Outward shift of the neighbours, defect formation energy and maximum shift of a host atom for point defects in crystals that contain germanium

For 13 point defects in crystals that contain germanium we ran MACE-MPA-0 calculations in MACE. The table shows the resulting outward shift of the neighbours, defect formation energy and maximum shift of a host atom.

<table>
<tr><th>crystal</th><th>crystal structure</th><th>defect</th><th>mean outward shift of neighbours (Å)</th><th>defect formation energy (eV)</th><th>max. shift of a host atom (Å)</th></tr>
<tr><td>Si5Ge</td><td>Cmc2_1</td><td>Si vacancy (site 2 of 5), cell of 35 atoms</td><td>-0.202</td><td>2.537</td><td>0.44</td></tr>
<tr><td>SiGe3</td><td>P6_3mc</td><td>Si vacancy, cell of 31 atoms</td><td>-0.248</td><td>1.933</td><td>0.43</td></tr>
<tr><td>GeSn3O8</td><td>Immm</td><td>Ge-on-Sn antisite (site 2 of 2), cell of 24 atoms</td><td>-0.096</td><td>0.590</td><td>0.11</td></tr>
<tr><td>Si12Ge3Sn</td><td>Cm</td><td>Ge-on-Si antisite (site 5 of 12), cell of 32 atoms</td><td>0.036</td><td>0.012</td><td>0.04</td></tr>
<tr><td>SiGe2Sn</td><td>Pmn2_1</td><td>Ge-on-Si antisite, cell of 32 atoms</td><td>0.056</td><td>-0.132</td><td>0.06</td></tr>
<tr><td>MgGa2GeN4</td><td>Pmm2</td><td>Ga-on-Mg antisite, cell of 32 atoms</td><td>-0.091</td><td>1.007</td><td>0.11</td></tr>
<tr><td>Si2Ge</td><td>Cm</td><td>Si vacancy (site 8 of 8), cell of 35 atoms</td><td>-0.233</td><td>2.441</td><td>0.41</td></tr>
<tr><td>GeSiC2</td><td>P3m1</td><td>C vacancy (next to 4 Ge), cell of 31 atoms</td><td>-0.096</td><td>1.342</td><td>0.10</td></tr>
<tr><td>Ge</td><td>P6_3/mmc</td><td>Ge vacancy, +1.2% biaxial strain in the (0001) plane, cell of 35 atoms</td><td>-0.284</td><td>2.092</td><td>0.29</td></tr>
<tr><td>GeSn</td><td>wurtzite</td><td>Sn-on-Ge antisite, cell of 36 atoms</td><td>0.120</td><td>0.133</td><td>0.12</td></tr>
<tr><td>Si4GeC</td><td>P3m1</td><td>Si-on-Ge antisite, cell of 24 atoms</td><td>-0.042</td><td>-0.207</td><td>0.07</td></tr>
<tr><td>SiGe3Sn2</td><td>P3m1</td><td>Sn-on-Si antisite (next to 4 Sn), cell of 36 atoms</td><td>0.177</td><td>0.055</td><td>0.23</td></tr>
<tr><td>Li2CdGeO4</td><td>C222_1</td><td>O vacancy (next to 1 Ge), cell of 31 atoms</td><td>-0.141</td><td>3.828</td><td>0.53</td></tr>
</table>

If you compare pairs of crystals, the one with the higher defect formation energy mostly also has the larger maximum shift of a host atom. An example that breaks the pattern: the C vacancy in GeSiC2 (defect formation energy 1.342 eV, maximum shift of a host atom 0.10 Å) and the Sn-on-Si antisite in SiGe3Sn2 (defect formation energy 0.055 eV, maximum shift of a host atom 0.23 Å). Although the defect formation energy of the C vacancy in GeSiC2 is higher, its maximum shift of a host atom is smaller. The defect formation energy ranges from -0.207 eV for the Si-on-Ge antisite in Si4GeC up to 3.828 eV for the O vacancy in Li2CdGeO4. The 5 crystals that contain tin have a mean defect formation energy of 0.132 eV. For the others the mean is 1.872 eV. All defects here are neutral. Their energies refer to atoms exchanged with the pure elements.